# Table of band gap, effective electron mass and effective hole mass for crystals of three elements

For 10 crystals of three elements, the table gives the band gap, effective electron mass and effective hole mass as calculated with MVS in VASP. All structures here are relaxed beforehand with r2SCAN. The mean atomic mass does not come from the calculations. It follows from the formula.

| crystal | structure | band gap (eV) | mean atomic mass (u) | electron mass (mₑ) | hole mass (mₑ) |
|---|---|---|---|---|---|
| NbRhPb | half-Heusler | 0.9 | 134.3 | 0.20 | 0.4 |
| GaAuS2 | I-42d | 1.1 | 82.7 | 0.16 | 0.5 |
| CdHg5Te6 | P31m | 1.2 | 156.7 | 0.10 | 0.2 |
| ZrSi3C4 | Amm2 | 1.2 | 27.9 | 0.42 | 1.3 |
| HfSi3C4 | Amm2 | 1.4 | 38.8 | 0.40 | 1.5 |
| Sr3PbO4 | Pm-3m | 1.6 | 66.8 | 0.61 | 0.2 |
| Cd5HgTe6 | P31m | 2.1 | 127.4 | 0.16 | 0.4 |
| SiSn2N4 | P2_1/m | 2.1 | 45.9 | 0.26 | 1.6 |
| NaGaS2 | I-42d | 4.0 | 39.2 | 0.33 | 0.7 |
| Si5SnN8 | Pm | 4.1 | 26.5 | 0.51 | 1.2 |

For HfSi3C4 and NaGaS2, the mean atomic mass is almost equal at 38.8 u and 39.2 u, whereas the effective hole mass comes to 1.5 mₑ and 0.7 mₑ. Where the mean atomic mass is higher, the effective hole mass tends to be smaller.

The tendency fails for SiSn2N4 against Si5SnN8: the mean atomic mass of SiSn2N4 is higher (45.9 u versus 26.5 u), and still its effective hole mass is larger (1.6 mₑ versus 1.2 mₑ). We find a further counterexample in NbRhPb and Sr3PbO4. The mean atomic mass of NbRhPb is higher (134.3 u compared with 66.8 u), but the effective hole mass of NbRhPb is larger than that of Sr3PbO4, at 0.4 mₑ against 0.2 mₑ. If we take the 4 crystals that contain silicon, their effective hole mass averages 1.4 mₑ. The rest average 0.4 mₑ.